Calculated values of change in volume per atom and density of states near the Fermi level for selenium-doped crystals

I ran rVV10 calculations in the unnamed code for 11 selenium-doped crystals, and the table gives the change in volume per atom and density of states near the Fermi level that came out of them.

| crystal | crystal structure | defect | change in volume (%) | DOS within 0.4 eV of the Fermi level (states/eV per atom) |
|---|---|---|---|---|
| Zr3Te2 | I4/mmm | Se-doped, cell of 25 atoms | −1.00 | 0.8 |
| Hf3Te2 | I4/mmm | Se-doped, cell of 25 atoms | −1.10 | 0.6 |
| NbS2 | CdI2 type | Se-doped, cell of 27 atoms | 0.97 | 0.6 |
| ZrWTe2S2 | P-6m2 | Se-doped, cell of 24 atoms | −1.14 | 0.5 |
| TaS2 | R3m | Se-doped, cell of 24 atoms | 1.20 | 0.5 |
| CrCuBr4 | P2/m | Se-doped, cell of 24 atoms | 0.02 | 0.5 |
| ReWTeS3 | P2_1/m | Se-doped, cell of 24 atoms | 0.75 | 0.4 |
| In3Te4 | R-3m | Se-doped, cell of 28 atoms | −1.19 | 0.3 |
| NbSn2S6 | P-3m1 | Se-doped, cell of 36 atoms | 0.82 | 0.3 |
| TiS2 | CdI2 type | Se-doped, cell of 27 atoms | 0.80 | 0.3 |
| B2TeC | R3m | Se-doped, cell of 28 atoms | −1.45 | 0.2 |

- The density of states near the Fermi level and the change in volume per atom do not appear to be related in any clear way here.
- If I take the 6 crystals that contain tellurium, their changes in volume per atom average −0.85 %. For the rest of the table the average is 0.76 %.
- The largest change in volume per atom in the table belongs to Se-doped TaS2, at 1.20 %, and the smallest to Se-doped B2TeC, at −1.45 %.